On the surface energy and mean nearest-neighbour distance of films that contain titanium

The table lists the surface energy and mean nearest-neighbour distance of 12 films that contain titanium, calculated with SevenNet-l3i5 in SevenNet.

| crystal | crystal structure | film | surface energy (J/m²) | mean nearest-neighbour distance (Å) |
|---|---|---|---|---|
| Ti2CN(010) | C2/m | 6.0 Å | 2.81 | 2.006 |
| Zr2Ti3N5(100) | C2/m | 4.5 Å | 2.53 | 2.020 |
| TiB(001) | Pnma | 9.0 Å | 2.90 | 2.023 |
| Ti2O(11-20) | CdI2 type | 8.9 Å | 1.40 | 2.056 |
| Ti2WMoC4(010) | C2/m | 7.6 Å | 2.96 | 2.093 |
| ZrTiN2(010) | C2/m | 4.7 Å | 2.40 | 2.097 |
| Ti2GaC(10-10) | P6_3/mmc | 10.5 Å | 2.06 | 2.251 |
| Ti2PBr(11-20) | P-6m2 | 10.0 Å | 0.89 | 2.466 |
| TiMoSi2(100) | Pmn2_1 | 3.9 Å | 1.72 | 2.512 |
| TiAl3(100) | I4/mmm | 7.6 Å | 1.53 | 2.704 |
| Ti3Sn2Sb2(001) | C2/m | 5.4 Å | 0.53 | 2.755 |
| Ti3Sn(10-11) | P6_3/mmc | 6.9 Å | 1.40 | 2.757 |

The highest surface energy in the table belongs to Ti2WMoC4(010), the lowest surface energy to Ti3Sn2Sb2(001). The surface energy and the mean nearest-neighbour distance mostly move in opposite directions: crystals with a higher surface energy usually show a smaller mean nearest-neighbour distance. The tendency does not hold for Ti2WMoC4(010) and Zr2Ti3N5(100). Although Ti2WMoC4(010) has a higher surface energy (2.96 J/m², compared with 2.53 J/m²), its mean nearest-neighbour distance is larger: 2.093 Å against 2.020 Å. The tendency also fails for Ti2GaC(10-10) and Ti2O(11-20). Of the two, Ti2GaC(10-10) has the higher surface energy, at 2.06 J/m² against 1.40 J/m², while its mean nearest-neighbour distance (2.251 Å) is larger than that of Ti2O(11-20) (2.056 Å).